Computed Poisson's ratio, Young's modulus, mean nearest-neighbour distance and Debye temperature of crystals of three elements

The table below lists 9 crystals of three elements with their Poisson's ratio, Young's modulus, mean nearest-neighbour distance and Debye temperature. All of these values come from PET-OMat-S calculations run in UPET 0.3.1.

<table>
<tr><th>crystal</th><th>structure</th><th>Poisson's ratio</th><th>Young's modulus (GPa)</th><th>mean nearest-neighbour distance (Å)</th><th>elastic Debye temperature (K)</th></tr>
<tr><td>SrClF</td><td>P4/nmm</td><td>0.2898</td><td>59.5</td><td>2.72</td><td>298</td></tr>
<tr><td>NbPtSi2</td><td>P4/mmm</td><td>0.4078</td><td>100.2</td><td>2.68</td><td>264</td></tr>
<tr><td>CuAgRh</td><td>P3m1</td><td>0.3365</td><td>144.2</td><td>2.66</td><td>311</td></tr>
<tr><td>CoNiPt2</td><td>Pmmm</td><td>0.2871</td><td>242.0</td><td>2.65</td><td>342</td></tr>
<tr><td>FeCo2Pd2</td><td>C2/m</td><td>0.3441</td><td>152.9</td><td>2.50</td><td>342</td></tr>
<tr><td>CoNiCu</td><td>Imm2</td><td>0.3163</td><td>198.2</td><td>2.49</td><td>431</td></tr>
<tr><td>Al3Fe2Ni</td><td>P-3m1</td><td>0.2327</td><td>274.3</td><td>2.46</td><td>629</td></tr>
<tr><td>TiTa4N5</td><td>P-6m2</td><td>0.2326</td><td>513.2</td><td>2.21</td><td>598</td></tr>
<tr><td>V2Cd2O7</td><td>C2/m</td><td>0.3616</td><td>67.0</td><td>1.84</td><td>320</td></tr>
</table>

In general, a larger mean nearest-neighbour distance comes with a lower Debye temperature in this table, with some exceptions. One pair that breaks the pattern is CoNiCu and V2Cd2O7. The mean nearest-neighbour distance of CoNiCu is 2.49 Å and that of V2Cd2O7 is 1.84 Å, yet the Debye temperature of CoNiCu, 431 K, is higher than the 320 K of V2Cd2O7. Of all the crystals here, SrClF has the largest mean nearest-neighbour distance, at 2.72 Å, and V2Cd2O7 has the smallest, at 1.84 Å. For CoNiCu and Al3Fe2Ni the mean nearest-neighbour distance is almost equal, 2.49 Å versus 2.46 Å. The Debye temperature is not: 431 K versus 629 K.